I calculated the density, volume per atom and minimum optical phonon frequency of 7 crystals that contain arsenic with WC in SIESTA and list the results in the table below. I list the mean atomic mass for reference. It follows from the chemical formula rather than from the calculations.

| crystal | mean atomic mass (u) | density (g/cm³) | volume per atom (Å³) | min. optical phonon at Γ (cm⁻¹) |
|---|---|---|---|---|
| PtAs2 (Pa-3) | 114.97 | 10.5 | 18.20 | 101.67 |
| RuAs2 (Pnnm) | 83.64 | 8.2 | 16.97 | 126.90 |
| NaAgAs (P6_3/mmc) | 68.59 | 5.9 | 19.15 | 31.64 |
| CaCd2As2 (P-3m1) | 82.95 | 5.8 | 23.61 | 65.67 |
| In2SbAs (P3m1) | 106.58 | 5.5 | 31.90 | 31.81 |
| Ga4SbAs3 (Amm2) | 78.18 | 5.3 | 24.61 | 46.93 |
| Cd2AsCl (R3m) | 83.80 | 5.0 | 27.83 | 22.08 |

- The density ranges from 5.0 g/cm³ for Cd2AsCl to 10.5 g/cm³ for PtAs2.
- In general, the density is lower where the volume per atom is larger, although the trend is not strict.
- An exception is found for PtAs2 and RuAs2: the volume per atom of PtAs2 is larger (18.20 Å³ against 16.97 Å³), yet its density is higher (10.5 g/cm³ against 8.2 g/cm³).
- The higher density of PtAs2 compared with RuAs2 comes from its heavier atoms, with a mean atomic mass of 114.97 u against 83.64 u. Density equals the mean atomic mass over the volume per atom, so the greater mass outweighs the larger volume per atom of PtAs2.